The table below lists the lattice parameter c, volume per atom and density of 8 crystals of space group Pmma, calculated with optB88-vdW in CP2K. No calculation was needed for the mean atomic mass, which followed from the formula.

\begin{tabular}{lrrrr}
\hline
crystal & c (Å) & volume per atom (Å³) & density (g/cm³) & mean atomic mass (u) \\
\hline
TiPd & 4.89 & 15.68 & 8.17 & 77 \\
SiC & 4.99 & 10.90 & 3.06 & 20 \\
WMoS4 & 5.55 & 18.49 & 6.11 & 68 \\
Pd2SiGe & 5.15 & 15.83 & 8.22 & 78 \\
SiSn & 6.14 & 28.01 & 4.35 & 73 \\
Pt2SiGe & 5.07 & 16.02 & 12.72 & 123 \\
SiGe & 5.61 & 22.09 & 3.79 & 50 \\
NbWS4 & 5.69 & 19.16 & 5.85 & 67 \\
\hline
\end{tabular}

The lattice parameter c ranged from 4.89 Å for TiPd to 6.14 Å for SiSn. A larger volume per atom mostly went together with a larger lattice parameter c. Against the tendency, TiPd shows a larger volume per atom than SiC (15.68 Å³ vs. 10.90 Å³), while its lattice parameter c is smaller (4.89 Å vs. 4.99 Å).